**Results for crystals of space group R3 that contain tin: band gaps**

This table gives calculated values of the band gaps for 11 crystals of space group R3 that contain tin. The calculations used PBE and were carried out in VASP 6.6.1. The atomic positions and cell shapes were taken from earlier relaxations carried out with PBEsol. Of the quantities listed, the mean atomic mass alone is taken from the formula and not from the calculations.

```
crystal,mean atomic mass (u),band gap (eV)
CoIr3Sn4,138.8,0.0
TiCd2SnO6,48.7,2.2
BaCe2SnO6,63.2,1.4
PtIr3Sn4,155.8,0.0
Ce2SnPbO6,70.2,1.2
Ti2MnSnO6,36.5,1.2
Ir3RuSn4,144.1,0.0
FeIr3Sn4,138.4,0.0
Mg2TiSnO6,31.1,3.2
Zn2SiSnO6,37.4,2.4
MgTiCdSnO6,39.9,2.6
```

Crystals with a larger band gap generally have a lower mean atomic mass, although the relation is not strict. TiCd2SnO6 and Ti2MnSnO6 do not follow the tendency. The band gap is 2.2 eV for TiCd2SnO6 and 1.2 eV for Ti2MnSnO6, so larger for TiCd2SnO6, while the mean atomic mass of TiCd2SnO6 (48.7 u) is higher than that of Ti2MnSnO6 (36.5 u). A comparison of averages gives a mean band gap of 2.0 eV for the 7 crystals that contain oxygen, against 0.0 eV for all other entries.

The band gaps given by PBE are typically lower than those found by measurement. Calculations of this kind do not establish whether all of these crystals can be synthesized, and some of them exist only as theoretical structures.